**Volume per atom and density of crystals that contain gallium**

Calculations with MACE-MPA-0 in MACE provide the volume per atom and density of the 14 crystals that contain gallium compiled below.

| crystal | volume per atom (Å³) | density (g/cm³) |
|---|---|---|
| GaIn2N3 (I4/mmm) | 12.0 | 7.9 |
| Sr2GaOsO6 (Fm-3m) | 12.5 | 7.1 |
| TaGaNi3Cu3 (Pmmm) | 12.5 | 10.2 |
| La2GaInO6 (P4/mmm) | 13.2 | 7.0 |
| GaB2As3 (Imm2) | 16.4 | 5.3 |
| GaInAsN (P3m1) | 19.5 | 5.8 |
| Ga2BAs3 (Cmc2_1) | 20.1 | 5.2 |
| Ga2AsP (C2/m) | 22.1 | 4.6 |
| AlGa2InP4 (P-42m) | 22.3 | 3.8 |
| GaIn2 (CdI2 type) | 24.6 | 6.7 |
| AlGa3SbAs3 (Amm2) | 25.1 | 4.8 |
| Ga4Sb3As (I-42m) | 28.2 | 5.3 |
| GaIn4As5 (R3m) | 28.6 | 5.2 |
| AlGa3Sb4 (R3m) | 29.8 | 5.0 |

Crystals with a larger volume per atom tend to have a lower density. Ga4Sb3As and Ga2AsP run counter to this trend. The volume per atom is 28.2 Å³ for Ga4Sb3As and 22.1 Å³ for Ga2AsP, whereas the density is 5.3 g/cm³ and 4.6 g/cm³, so that the density of Ga4Sb3As is higher despite its larger volume per atom. The greater density of Ga4Sb3As relative to Ga2AsP, despite its larger volume per atom, follows entirely from its mean atomic mass, 89.89 u compared with 61.34 u. GaIn4As5 and AlGa2InP4 do not follow the tendency either. The volume per atom of GaIn4As5 (28.6 Å³) is larger than that of AlGa2InP4 (22.3 Å³), and the density of GaIn4As5 (5.2 g/cm³) is nevertheless higher than that of AlGa2InP4 (3.8 g/cm³). That GaIn4As5 is denser than AlGa2InP4 despite its larger volume per atom is explained by the heavier atoms of GaIn4As5: the mean atomic mass is 90.36 u, compared with 50.64 u. A mean density of 4.5 g/cm³ is found for the 3 crystals that contain aluminium, against 6.4 g/cm³ for the rest.